# Crystals that contain gallium compared by volume per atom, density and density of states near the Fermi level

We calculated the volume per atom, density and density of states near the Fermi level of 7 crystals that contain gallium with MS-B86bl, using VASP 6.6.1, and collected the results in the table below. Unlike the other columns, the mean atomic mass is simply worked out from the formula.

```
crystal             mean atomic mass (u)  volume per atom (Å³)  density (g/cm³)  DOS within 0.2 eV of the Fermi level (states/eV per atom)
Ga4Bi3Sb (I4mm)                   128.45                25.934              8.2                                                      0.273
GaSe (rock salt)                   74.35                21.008              5.9                                                      0.422
GaP (NiAs type)                    50.35                16.803              5.0                                                      0.345
GaS (rock salt)                    50.89                18.077              4.7                                                      0.421
Ga2InBi2As (I-4m2)                124.52                31.162              6.6                                                      0.117
GaP (WC type)                      50.35                17.361              4.8                                                      0.377
GaTe (rock salt)                   98.66                24.933              6.6                                                      0.379
```

The volume per atom is largest for Ga2InBi2As (31.162 Å³) and smallest for GaP (NiAs type) (16.803 Å³). Broadly speaking, the crystals whose mean atomic mass is higher are also the ones whose volume per atom is larger. For Ga4Bi3Sb against Ga2InBi2As it works the other way: the higher mean atomic mass belongs to Ga4Bi3Sb (128.45 u against 124.52 u), but the volume per atom of Ga4Bi3Sb is smaller (25.934 Å³ against 31.162 Å³).